We calculated the maximum zone-centre phonon frequency without LO shift, mean nearest-neighbour distance and maximum atomic spin moment of 7 crystals of three elements with PBE, using VASP. The values are collected below.

```
crystal,structure,"max. phonon at Γ, no LO shift (cm⁻¹)",mean nearest-neighbour distance (Å),max. spin moment of an atom (μB)
Na2NiO2,I4/mmm,794.53,1.9648,1.28
KCo2Hg9,P6/mmm,192.31,2.8739,1.31
CoNiPt2,Pmmm,223.95,2.6518,1.95
TiMnCo2,Heusler,252.94,2.5282,3.11
FeCuSe2,P3m1,263.28,2.3800,3.17
Mn2CoPd,P4/mmm,270.91,2.5596,3.53
MnCrTe2,P4/mmm,170.00,2.8676,4.13
```

The maximum zone-centre phonon frequency without LO shift and the mean nearest-neighbour distance tend to move in opposite directions: where the maximum zone-centre phonon frequency without LO shift is higher, the mean nearest-neighbour distance is usually smaller. Compare KCo2Hg9 and MnCrTe2: the maximum zone-centre phonon frequency without LO shift of KCo2Hg9 is higher (192.31 cm⁻¹ against 170.00 cm⁻¹), while its mean nearest-neighbour distance of 2.8739 Å is larger than the 2.8676 Å of MnCrTe2. Of all entries, Na2NiO2 reaches the highest maximum zone-centre phonon frequency without LO shift with 794.53 cm⁻¹, while MnCrTe2 stays at 170.00 cm⁻¹, the lowest value listed.